### Crystals of three elements: calculated elastic constant C11, shear modulus and minimum optical phonon frequency

The elastic constant C11, shear modulus and minimum optical phonon frequency of 16 crystals of three elements were determined by LDA calculations in the unnamed plane-wave code and are presented below.

| crystal | structure | C11 (GPa) | shear modulus (GPa) | min. optical phonon at Γ (cm⁻¹) |
|---|---|---|---|---|
| Na2MgZn | P6_3/mmc | 35 | 7.0 | 53 |
| Ta2NbN3 | R32 | 674 | 255.9 | 225 |
| MgSnN2 | R3m | 241 | 57.7 | 121 |
| GaInN2 | P3m1 | 266 | 74.0 | 66 |
| Ta2VN3 | R32 | 670 | 257.2 | 234 |
| In4SbP3 | P-43m | 89 | 29.2 | 53 |
| ZrPI | P3m1 | 100 | 25.2 | 99 |
| AlInO3 | R3c | 401 | 108.0 | 149 |
| NaSbO3 | cubic perovskite | 400 | 114.4 | 59 |
| Si3SnC4 | P-43m | 345 | 153.1 | 222 |
| MgGeN2 | R3m | 280 | 74.5 | 154 |
| Cs2PdC2 | P-3m1 | 39 | 14.2 | 27 |
| Si2Sn3C | I-4m2 | 137 | 42.0 | 58 |
| InMo3S3 | P6_3/m | 41 | 27.6 | 41 |
| YTaC2 | R-3m | 452 | 167.6 | 148 |
| Sc2GaCo | P4/mmm | 158 | 43.9 | 131 |

Among the crystals considered, Ta2VN3 has the highest minimum optical phonon frequency (234 cm⁻¹), while Cs2PdC2 has the lowest (27 cm⁻¹). The minimum optical phonon frequency generally follows the elastic constant C11, being higher in crystals whose elastic constant C11 is higher. One departure from the trend concerns NaSbO3 and Sc2GaCo: the elastic constant C11 of NaSbO3 is higher (400 GPa versus 158 GPa), yet its minimum optical phonon frequency (59 cm⁻¹) is lower than that of Sc2GaCo (131 cm⁻¹). The 3 crystals that contain tantalum have a mean minimum optical phonon frequency of 202 cm⁻¹, compared with 95 cm⁻¹ for the remaining entries. The comparison of AlInO3 with NaSbO3 is instructive: the elastic constant C11 is practically equal (401 GPa versus 400 GPa), while the minimum optical phonon frequency differs clearly (149 cm⁻¹ versus 59 cm⁻¹).